I calculated the mean nearest-neighbour distance, density and effective electron mass for 7 crystals that contain gallium with r2SCAN-L, using VASP 6.6.1, and list the results below.

| crystal | mean nearest-neighbour distance (Å) | density (g/cm³) | electron mass (mₑ) |
|---|---|---|---|
| YGaN2 (R-3m) | 2.2600 | 6.5 | 0.4 |
| NbGaPt (half-Heusler) | 2.6194 | 10.7 | 0.1 |
| ZrGaAu (half-Heusler) | 2.7199 | 9.6 | 0.4 |
| AlGaInN3 (I4mm) | 2.0008 | 6.4 | 0.5 |
| TiGaAu (half-Heusler) | 2.6301 | 9.3 | 0.8 |
| HfGaAu (half-Heusler) | 2.6992 | 12.2 | 0.4 |
| Ga4C3 (R-3m) | 2.0137 | 6.0 | 0.2 |

The density ranges from 6.0 g/cm³ for Ga4C3 to 12.2 g/cm³ for HfGaAu. On the whole, the density rises with the mean nearest-neighbour distance, though not for every pair. The tendency does not hold for ZrGaAu and NbGaPt. Although ZrGaAu has the larger mean nearest-neighbour distance, 2.7199 Å compared with 2.6194 Å, its density of 9.6 g/cm³ is lower than the 10.7 g/cm³ of NbGaPt. The 3 crystals that contain gold have a mean density of 10.4 g/cm³, against 7.4 g/cm³ for the others.